Mean nearest-neighbour distance and surface energy of films with (110) faces

The table lists the mean nearest-neighbour distance and surface energy of 10 films with (110) faces, as calculated with PET-OMAD-S in UPET 0.3.1.

```
crystal       crystal structure   film  mean nearest-neighbour distance (Å)  surface energy (J/m²)
AlRu(110)             CsCl type  4.2 Å                                 2.54                   2.45
CdO(110)            zinc blende  5.5 Å                                 2.11                   0.86
In2Pt(110)         antifluorite  6.8 Å                                 2.72                   0.95
Al4RuOs(110)               C2/m  5.9 Å                                 2.53                   2.36
CdSe(110)           zinc blende  8.6 Å                                 2.58                   0.33
AlCuTe2(110)              I-42d  6.5 Å                                 2.55                   0.32
TiNbCu4(110)               Amm2  3.8 Å                                 2.44                   2.00
TaMo(110)             CsCl type  9.0 Å                                 2.71                   2.89
Al2CuIr(110)             P4/mmm  8.4 Å                                 2.53                   1.47
InSb(110)           zinc blende  4.6 Å                                 2.79                   0.38
```

The mean nearest-neighbour distance ranges from 2.11 Å for CdO(110) to 2.79 Å for InSb(110). No clear relation between the surface energy and the mean nearest-neighbour distance is apparent in this table.